For this exercise we computed the band gaps of 9 crystals of space group Pm with r2SCAN, using VASP, and collected the results in the following table. All calculations start from structures that were relaxed with r2SCAN+rVV10 in a previous step. The column with the mean atomic mass is derived from the formula and does not come from the calculations.

| crystal | mean atomic mass (u) | band gap (eV) |
|---|---|---|
| Ti4Te7Se | 97 | 0.000 |
| WMo3Te7S | 116 | 0.000 |
| Sn4Te2Se3S2O | 87 | 0.000 |
| Sn4Te2Se3O3 | 85 | 0.000 |
| Ge3PbTe4 | 117 | 0.301 |
| WTeSe | 130 | 0.894 |
| Ge3PbSe4 | 93 | 0.945 |
| Ge3PbS4 | 69 | 1.083 |
| SrPb3O4 | 97 | 2.224 |

If we follow one element down its group of the periodic table, keeping the rest fixed, the band gap falls at each step: Ge3PbS4 1.083 eV, Ge3PbSe4 0.945 eV, Ge3PbTe4 0.301 eV. The band gap and the mean atomic mass do not appear to be related in any clear way for these crystals. Whether all of these crystals can be made is not something these calculations reveal, and some exist only on paper.